The table lists the work function and surface energy of 13 films with (11-20) faces, calculated with PBE in CP2K.

| crystal | crystal structure | film | work function (eV) | surface energy (J/m²) |
|---|---|---|---|---|
| CuAuSn2(11-20) | P-3m1 | 6.5 Å | 4.362 | 0.7 |
| Lu(11-20) | hcp | 5.3 Å | 2.803 | 1.1 |
| NbSiGeC(11-20) | P3m1 | 3.7 Å | 3.366 | 1.2 |
| Al3CuPt(11-20) | P3m1 | 6.4 Å | 4.556 | 1.2 |
| Y3C2I(11-20) | P-3m1 | 5.6 Å | 2.925 | 1.3 |
| ScNb(11-20) | WC type | 4.6 Å | 3.252 | 1.4 |
| Hf2PN(11-20) | R-3m | 5.1 Å | 4.078 | 1.7 |
| ZrHf3(11-20) | P-6m2 | 8.0 Å | 3.182 | 1.8 |
| TaNbC2(11-20) | P-6m2 | 9.3 Å | 4.068 | 2.2 |
| Ta2Nb2CN3(11-20) | P3m1 | 6.0 Å | 4.260 | 2.9 |
| Mo2C(11-20) | P-3m1 | 7.7 Å | 4.039 | 3.0 |
| Ru(11-20) | hcp | 9.5 Å | 4.576 | 3.5 |
| TiTaC2(11-20) | R-3m | 9.4 Å | 3.985 | 3.6 |

For surface energy, the extremes were TiTaC2(11-20) at 3.6 J/m² and CuAuSn2(11-20) at 0.7 J/m². The values showed no evident connection between work function and surface energy. With almost equal work function (4.078 eV for Hf2PN(11-20), 4.039 eV for Mo2C(11-20)), the two differed clearly in surface energy, at 1.7 J/m² and 3.0 J/m². Across the table, the 3 crystals that contain tantalum had a mean surface energy of 2.9 J/m², and the others one of 1.7 J/m².